Calculated ionisation energy and band gap for films that contain aluminium

The table lists ionisation energy and band gap for 15 films that contain aluminium, calculated with PBEsol+D3(BJ) in GPAW. The calculations use structures relaxed with PBEsol.

```
crystal           crystal structure                     film  ionisation energy (eV)  band gap (eV)
Al7Sb2As5(110)                    –  14 Å, Sb at the surface                   4.741           0.20
AlGaSbAs(11-20)                 R3m                   10.5 Å                   4.856           0.49
Al7As5P2(110)                     –   14 Å, P at the surface                   5.411           0.72
Al3InAs4(010)                    Cm                   10.2 Å                   5.254           0.76
AlInAs2(11-20)                  R3m                   10.4 Å                   5.139           0.79
Al2In2BAs5(010)                  Cm                    7.9 Å                   5.178           0.84
AlGa2SbAs2(010)                Imm2                    4.1 Å                   4.992           1.07
AlGaSbP(11-20)                 P3m1                    8.2 Å                   5.087           1.19
AlIn2SbP2(100)                 Imm2                    4.2 Å                   5.033           1.50
AlAs(10-10)                wurtzite                   10.4 Å                   5.278           1.51
Al2GaAsP2(11-20)               P3m1                    3.9 Å                   5.646           1.99
AlAgS2(110)                   I-42d                    8.0 Å                   6.045           2.04
AlGaO3(11-20)                   R3c                    4.9 Å                   6.856           2.07
AlGa3O6(100)                      –  12 Å, Al at the surface                   6.805           2.56
Al2PN(11-20)                    R3m                    3.4 Å                   5.932           2.66
```

Where the ionisation energy is higher, the band gap is mostly larger as well. Al7As5P2(110) departs from this. Its ionisation energy is higher than that of AlIn2SbP2(100) (5.411 eV against 5.033 eV), yet its band gap is smaller (0.72 eV against 1.50 eV). The band gap ranges from 0.20 eV for Al7Sb2As5(110) to 2.66 eV for Al2PN(11-20).